Calculations with r2SCAN+rVV10 in VASP 6.6.1 provide the gap between filled and empty levels, outward shift of the neighbours and maximum shift of a host atom of the 11 point defects in crystals that contain tin gathered in the table below.

| crystal | crystal structure | defect | gap between filled and empty levels (eV) | mean outward shift of neighbours (Å) | max. shift of a host atom (Å) |
|---|---|---|---|---|---|
| Si5Sn | P3m1 | Si vacancy (site 4 of 5), cell of 23 atoms | 0.000 | -0.6 | 1.8 |
| GeSnO2 | P4/nmm | Ge vacancy, cell of 31 atoms | 0.000 | 0.2 | 0.2 |
| SnSb2Te4 | R-3m | Te-on-Sb antisite, cell of 28 atoms | 0.000 | 0.0 | 0.1 |
| ZrSnS4 | P2/m | Zr vacancy, cell of 23 atoms | 0.000 | -0.2 | 0.9 |
| SnICl | Pnma | Sn-on-Cl antisite, cell of 24 atoms | 0.000 | 0.1 | 0.5 |
| Si2GeSn | P-4m2 | Si-on-Sn antisite, cell of 32 atoms | 0.410 | -0.2 | 0.2 |
| MgSnTeS | R3m | S-on-Te antisite, cell of 28 atoms | 0.426 | -0.1 | 0.1 |
| SnSeS | P3m1 | S-on-Sn antisite (next to 6 Se), cell of 24 atoms | 0.714 | -0.1 | 0.1 |
| PtSnSe2S2 | Pm | S vacancy (next to 1 Pt and 2 Sn), cell of 23 atoms | 0.728 | 0.1 | 0.7 |
| Ge7SnSe7S | Pm | Se vacancy (site 4 of 7), cell of 31 atoms | 0.800 | 0.1 | 0.9 |
| Hf2SiSnO8 | I-4m2 | Hf vacancy (8-fold site), cell of 23 atoms | 1.441 | 0.3 | 0.4 |

In this table the maximum shift of a host atom does not follow the outward shift of the neighbours in any evident manner.